Calculated distance to the site's neighbours and maximum gap near the Fermi level of bromine-doped crystals

For each of 11 bromine-doped crystals, the file records the distance to the site's neighbours and maximum gap near the Fermi level as calculated with r2SCAN+D3(BJ) using VASP.

```
crystal   crystal structure                      defect  mean distance to neighbours (Å)  max. gap near the Fermi level (eV)
BeCl2                  Ibam  Br-doped, cell of 30 atoms                             2.18                                6.80
Mo2TeSe3              P-6m2  Br-doped, cell of 36 atoms                             2.60                                0.57
W2Te2SeS               P3m1  Br-doped, cell of 24 atoms                             2.63                                0.43
WMoSe2S2                R3m  Br-doped, cell of 24 atoms                             2.63                                0.76
Ga4Se3S                  Pm  Br-doped, cell of 32 atoms                             2.64                                1.38
Se                   P3_121  Br-doped, cell of 27 atoms                             2.64                                0.50
MgI2              CdI2 type  Br-doped, cell of 27 atoms                             2.72                                4.23
Hf3Se5S                P3m1  Br-doped, cell of 36 atoms                             2.78                                0.52
Ga3InS4                P3m1  Br-doped, cell of 32 atoms                             2.79                                0.94
InSe                    R3m  Br-doped, cell of 28 atoms                             2.84                                0.72
HfSnSe4               P-3m1  Br-doped, cell of 24 atoms                             2.89                                0.59
```

At 2.89 Å, the distance to the site's neighbours of Br-doped HfSnSe4 is the largest in the table, whereas that of Br-doped BeCl2, at 2.18 Å, is the smallest. No consistent link between distance to the site's neighbours and maximum gap near the Fermi level is apparent in these data.